### Ionisation energy and minimum direct gap across sheets that contain bismuth

The table below lists the ionisation energy and minimum direct gap of 6 sheets that contain bismuth, calculated with LDA in GPAW with local orbitals. All calculations start from structures previously relaxed with PBE+D3(BJ).

\begin{tabular}{lrrr}
\hline
crystal & form & ionisation energy (eV) & minimum direct gap (eV) \\
\hline
BiSbTeSe2 & turned 180°, Se over Te & 5.360 & 0.612 \\
Bi2Te3 & single layer & 5.393 & 1.254 \\
BiAsN2F2 & single layer & 6.097 & 2.230 \\
AgBiP2Se6 & single layer & 5.578 & 1.357 \\
BiSbTe3 & single layer & 5.129 & 1.038 \\
BiSb3Te5Se & single layer & 5.051 & 0.982 \\
\hline
\end{tabular}

BiAsN2F2 has the highest ionisation energy in the set, at 6.097 eV, while the lowest ionisation energy belongs to BiSb3Te5Se, at 5.051 eV. There is a general trend for the ionisation energy and the minimum direct gap to rise together, although it does not hold for every crystal.

The rule does not hold for every pair. Although BiSbTeSe2 has the higher ionisation energy (5.360 eV, compared with 5.129 eV for BiSbTe3), its minimum direct gap of 0.612 eV is smaller than the 1.038 eV of BiSbTe3. Mean ionisation energy: 5.180 eV for the 3 crystals that contain antimony, 5.689 eV for all others.